## Calculated surface energy and mean nearest-neighbour distance of films that contain indium

Listed in the table are the surface energy and mean nearest-neighbour distance of 16 films that contain indium, computed with MACE-MPA-0 using the MACE 0.3.16 code.

| crystal | crystal structure | film | surface energy (J/m²) | mean nearest-neighbour distance (Å) |
|---|---|---|---|---|
| Sc2InN3(001) | Immm | 19.2 Å | 2.60 | 2.201 |
| MgGaInO4(11-20) | R3m | 5.1 Å | 1.11 | 1.967 |
| GaInO3(11-20) | R3c | 10.5 Å | 1.08 | 1.947 |
| InCo2Sb(100) | C2/m | 12.1 Å | 1.06 | 2.518 |
| InCuO2(11-20) | R-3m | 5.0 Å | 0.88 | 1.910 |
| ScIn3(111) | Cu3Au type | 7.7 Å | 0.62 | 3.141 |
| InP(110) | zinc blende | 12.5 Å | 0.56 | 2.550 |
| AlIn2As2P(11-20) | P3m1 | 6.3 Å | 0.53 | 2.503 |
| GaInAsN(11-20) | P3m1 | 5.7 Å | 0.53 | 2.097 |
| AlGaInAs3(10-10) | P6_3mc | 10.6 Å | 0.47 | 2.503 |
| AlIn2Sb2P(010) | Imm2 | 6.6 Å | 0.46 | 2.619 |
| GaIn2Sb3(010) | Imm2 | 13.8 Å | 0.40 | 2.755 |
| GaIn2SbAs2(100) | Imm2 | 4.3 Å | 0.38 | 2.556 |
| In6Sb3AsP2(10-10) | P31m | 13.4 Å | 0.34 | 2.642 |
| GaIn2Te3(100) | Immm | 6.5 Å | 0.30 | 2.979 |
| InTl(110) | Imma | 5.6 Å | 0.28 | 3.333 |

The surface energy is highest for Sc2InN3(001) (2.60 J/m²) and lowest for InTl(110) (0.28 J/m²). Crystals with a larger mean nearest-neighbour distance tend to have a lower surface energy, although the trend is not strict. ScIn3(111) and GaIn2SbAs2(100) are an example that does not fit. Although the mean nearest-neighbour distance of ScIn3(111) is larger (3.141 Å, versus 2.556 Å for GaIn2SbAs2(100)), its surface energy is higher (0.62 J/m², versus 0.38 J/m²).